All values in the table come from rVV10 calculations in the unnamed plane-wave code, and they cover the distance to the site's neighbours, substitution energy and change in volume per atom of 11 point defects in crystals that contain tungsten.

| crystal | crystal structure | defect | mean distance to neighbours (Å) | substitution energy (eV) | change in volume (%) |
|---|---|---|---|---|---|
| W2N3 | P6_3/mmc | B-doped, cell of 40 atoms | 1.549 | -3.7 | 0.274 |
| WMoTe2S2 | P-6m2 | Cr-doped, −1.6% biaxial strain in the (0001) plane, cell of 24 atoms | 2.396 | 0.9 | -0.527 |
| WMo3Te7Se | P3m1 | P-doped, cell of 48 atoms | 2.418 | 0.2 | -0.769 |
| Ti3WTe8 | P-6m2 | As-doped, cell of 48 atoms | 2.585 | 0.5 | 1.017 |
| WMo3Te4S4 | P3m1 | Se-doped, cell of 48 atoms | 2.601 | 0.4 | 0.482 |
| NbWSe4 | P-6m2 | As-doped, cell of 24 atoms | 2.612 | 1.6 | -0.205 |
| W2Mo2TeS7 | Cm | As-doped, cell of 24 atoms | 2.627 | 1.9 | 0.109 |
| NbWS4 | P-6m2 | Sb-doped, cell of 24 atoms | 2.641 | 4.7 | 3.107 |
| WMoTeSe3 | Cm | Sb-doped, cell of 24 atoms | 2.796 | 1.8 | 1.013 |
| W3MoSe8 | P-6m2 | I-doped, cell of 48 atoms | 2.839 | 1.6 | 0.843 |
| Zr2TiWTe8 | P-1 | Ta-doped, cell of 36 atoms | 2.875 | 1.5 | -0.307 |

Crystals with a higher substitution energy mostly have a larger distance to the site's neighbours as well, though not in every case. Against this, As-doped W2Mo2TeS7 has a higher substitution energy than Ta-doped Zr2TiWTe8 (1.9 eV against 1.5 eV), while its distance to the site's neighbours is smaller: 2.627 Å against 2.875 Å.

The defects are neutral, and their energies are for atoms exchanged with the pure elements.